In the table below, 10 crystals with the cubic Laves structure are listed together with their density of states near the Fermi level and volume per atom, which were calculated with PBEsol using VASP.

| crystal | DOS within 0.2 eV of the Fermi level (states/eV per atom) | volume per atom (Å³) |
|---|---|---|
| Au2As | 0.25 | 18.8 |
| LaRh2 | 0.48 | 18.1 |
| CaIn2 | 0.50 | 26.3 |
| SrZn2 | 0.70 | 21.6 |
| CaLi2 | 0.86 | 27.2 |
| ScSn2 | 1.21 | 25.2 |
| ZrNb2 | 1.78 | 19.5 |
| Ti2Ta | 1.82 | 16.8 |
| ZrV2 | 1.86 | 15.9 |
| ZrTa2 | 1.92 | 19.7 |

The values of the density of states near the Fermi level and of the volume per atom show no evident relation to each other in this table.